## Results for point defects in crystals that contain cadmium: defect formation energy and maximum shift of a host atom

For 16 point defects in crystals that contain cadmium, the defect formation energy and maximum shift of a host atom were calculated with PET-OMat-S in UPET 0.3.1 and are given below.

```
crystal       crystal structure                                               defect  defect formation energy (eV)  max. shift of a host atom (Å)
Cd8TeSe3S4                   Pm     S-on-Se antisite (site 3 of 3), cell of 32 atoms                        −0.008                          0.078
MgCdS2                     P3m1                         Mg vacancy, cell of 35 atoms                         5.611                          0.096
Cr6CdGe                    Pm-3                         Ge vacancy, cell of 31 atoms                         3.169                          0.102
ZnCd2Se2S                  Imm2                   Se-on-S antisite, cell of 30 atoms                         0.060                          0.110
Li2CdAu                 Heusler                  Au-on-Li antisite, cell of 32 atoms                         0.225                          0.115
Mg3CdO4                   Pm-3m                  Mg-on-Cd antisite, cell of 32 atoms                        −4.392                          0.116
Zn2Cd2TeSe2S               P3m1                  Cd-on-Te antisite, cell of 32 atoms                         2.829                          0.117
Cd5Te3Se2                    Cm    Se-on-Te antisite (site 2 of 3), cell of 30 atoms                        −0.295                          0.138
MgZnCd2TeS3                  Pm                  Cd-on-Zn antisite, cell of 32 atoms                         0.363                          0.184
Zn5CdSeS5                  P3m1           Zn vacancy (site 1 of 5), cell of 35 atoms                         3.575                          0.189
CdPbTeSe                    R3m                         Te vacancy, cell of 27 atoms                         1.306                          0.243
Zn4CdHgTe6                 P3m1    Hg-on-Te antisite (site 1 of 6), cell of 36 atoms                         2.603                          0.326
RbCdF3         cubic perovskite                    Cd interstitial, cell of 41 atoms                         2.812                          0.673
Zn2CdSeS2                  P3m1  S vacancy (next to 1 Cd and 3 Zn), cell of 23 atoms                         3.084                          0.943
In2CdS4                  spinel                          S vacancy, cell of 27 atoms                         2.445                          1.318
MgCd3Te4                   P3m1           Te vacancy (site 1 of 4), cell of 31 atoms                         2.526                          1.396
```

No systematic dependence of the maximum shift of a host atom on the defect formation energy is apparent. The Cd-on-Te antisite in Zn2Cd2TeSe2S and the Cd interstitial in RbCdF3 have nearly the same defect formation energy (2.829 eV and 2.812 eV) but clearly different maximum shifts of a host atom (0.117 Å and 0.673 Å). Charge state: neutral. Reservoir for exchanged atoms: the pure elements.